This table covers 14 crystals of space group P3m1. The columns give volume per atom and density, calculated with LDA in VASP. The mean atomic mass is not a calculated result. It follows from the formula.

```
crystal	mean atomic mass (u)	volume per atom (Å³)	density (g/cm³)
VMoAs2	74	14.994	8.2
Ta4TeSe7	117	21.161	9.2
HfMoAsC	90	13.899	10.8
AlAgTe2	98	29.674	5.5
Sc3BN4	25	12.033	3.5
TaNbSi	101	16.912	9.9
InSbAsN	81	21.814	6.2
PtSn2Se2S4	80	21.009	6.3
AlBP2	25	15.546	2.7
Pd3Pt2Ge2Sn3	121	19.386	10.4
GaBSbAs	69	19.081	6.0
Hg2TeS	140	29.121	8.0
GaIn2AsN2	67	17.200	6.5
TiSi2C3	23	11.008	3.5
```

HfMoAsC has the highest density in the table, 10.8 g/cm³. The lowest density belongs to AlBP2, with 2.7 g/cm³. Where the density is higher, the mean atomic mass is mostly higher too.

HfMoAsC and Hg2TeS break the trend. The density is higher for HfMoAsC (10.8 g/cm³) than for Hg2TeS (8.0 g/cm³). The mean atomic mass is lower for HfMoAsC (90 u) than for Hg2TeS (140 u). Why is Hg2TeS less dense than HfMoAsC, with heavier atoms? Its volume per atom is larger, 29.121 Å³ against 13.899 Å³. Since density is mean atomic mass over volume per atom, this fully explains it. Split the table by whether the crystals contain boron. The 3 that do have a mean density of 4.1 g/cm³. The others have a mean of 7.7 g/cm³.

Volumes from LDA are usually slightly too small. So the densities are slightly too high.